Consider the 9 crystals that contain silicon in the table below, whose basal-plane Drude plasma energy and mean nearest-neighbour distance have been obtained from r2SCAN calculations run in the unnamed plane-wave code.

| crystal | structure | basal-plane Drude plasma energy (eV) | mean nearest-neighbour distance (Å) |
|---|---|---|---|
| MgAlSi | P4/nmm | 7.8 | 2.62 |
| Pt3Si2 | P-3m1 | 7.8 | 2.46 |
| Ru4SiGe | P4/mmm | 7.1 | 2.43 |
| CaPd2Si2 | I4/mmm | 5.3 | 2.58 |
| VSi2 | I4/mmm | 5.2 | 2.55 |
| LuCu2Si2 | I4/mmm | 5.0 | 2.46 |
| AlCo2Si2 | P-3m1 | 4.8 | 2.27 |
| NbWSiC | P3m1 | 3.7 | 2.31 |
| ZrCu2Si2 | I4/mmm | 3.0 | 2.42 |

The basal-plane Drude plasma energy and the mean nearest-neighbour distance tend to rise together: where the basal-plane Drude plasma energy is higher, the mean nearest-neighbour distance is usually larger too. A case that runs against it is Pt3Si2, whose basal-plane Drude plasma energy of 7.8 eV exceeds the 5.3 eV of CaPd2Si2, while its mean nearest-neighbour distance of 2.46 Å is smaller than the value for CaPd2Si2, 2.58 Å.